For 16 crystals of space group Pmn2_1 that contain oxygen, the table gives the band gap, volume per atom and density as calculated with PBEsol in VASP. The formula gives the mean atomic mass, so no calculation enters it.

| crystal | band gap (eV) | volume per atom (Å³) | density (g/cm³) | mean atomic mass (u) |
|---|---|---|---|---|
| OsSnO | 0.160 | 15.501 | 11.60 | 108 |
| GePbO4 | 0.189 | 11.711 | 8.13 | 57 |
| TaNbO4 | 0.000 | 11.696 | 7.99 | 56 |
| ZrHfO4 | 3.745 | 12.535 | 7.37 | 56 |
| TiTaO4 | 0.000 | 11.091 | 7.31 | 49 |
| YNbO4 | 2.684 | 12.533 | 5.43 | 41 |
| FeHO2 | 0.000 | 6.850 | 5.38 | 22 |
| LaNbO4 | 2.822 | 15.284 | 5.36 | 49 |
| ScNbO4 | 2.585 | 11.348 | 4.92 | 34 |
| MoGeO5 | 0.000 | 12.240 | 4.82 | 36 |
| Cs3KP2O6F2 | 4.676 | 19.274 | 3.90 | 45 |
| Na2CoGeO4 | 0.240 | 13.221 | 3.79 | 30 |
| Li3SbO4 | 2.698 | 11.406 | 3.76 | 26 |
| KLaSiCO6 | 3.739 | 14.722 | 3.54 | 31 |
| AlGaO3 | 2.495 | 14.214 | 3.38 | 29 |
| Ca3MgOF6 | 4.771 | 13.321 | 3.11 | 25 |

At the top of the range for density stands OsSnO with 11.60 g/cm³. At the bottom stands Ca3MgOF6 with 3.11 g/cm³. The table shows a tendency for density and mean atomic mass to rise together. Compare FeHO2 with KLaSiCO6: FeHO2 has the higher density, 5.38 g/cm³ against 3.54 g/cm³, while its mean atomic mass of 22 u is lower than the 31 u of KLaSiCO6. With a volume per atom of 14.722 Å³ against 6.850 Å³, KLaSiCO6 spreads its mass over more space than FeHO2 does. That is why it is less dense even with the heavier atoms. Going down a group in the series ScNbO4 4.92 g/cm³, YNbO4 5.43 g/cm³, LaNbO4 5.36 g/cm³, the density changes direction along the way.